# Calculated band gaps for crystals that contain barium

Calculations with G0W0@PBE in VASP give the band gaps of the 12 crystals that contain barium shown in the table. Structural relaxation was carried out separately, with PBEsol, prior to these calculations. Note on the columns: the mean atomic mass is obtained from the formula, not from the calculations.

```
crystal,structure,band gap (eV),mean atomic mass (u)
BaSr3O4,Pm-3m,3.78,58.0
BaTiO3,Pm,3.58,46.6
BaTiPbO4,I4mm,3.14,65.2
BaSrZrTiO6,Pmm2,3.83,46.0
Ba2PCl,R-3m,2.03,85.3
BaSrO4,I422,4.10,48.2
Ba2PI,R-3m,2.08,108.1
BaSrHfPbO6,F-43m,3.51,70.7
BaMgS2,R-3m,3.08,56.4
BaSrF4,R-3m,9.80,50.2
Ba2TaBiO6,R-3,3.42,76.1
BaSrTi2O6,Pm,3.57,41.7
```

As a rule, though not without exception, a crystal with a larger band gap has a lower mean atomic mass. The trend does not hold for every pair. BaSrF4 has the larger band gap (9.80 eV against 3.57 eV), yet its mean atomic mass is higher than that of BaSrTi2O6 (50.2 u against 41.7 u). For the 6 entries that contain strontium, the band gap averages 4.76 eV. For all other entries it averages 2.89 eV. Whether every crystal in the list can be made is not decided by such calculations. Some of them are purely hypothetical.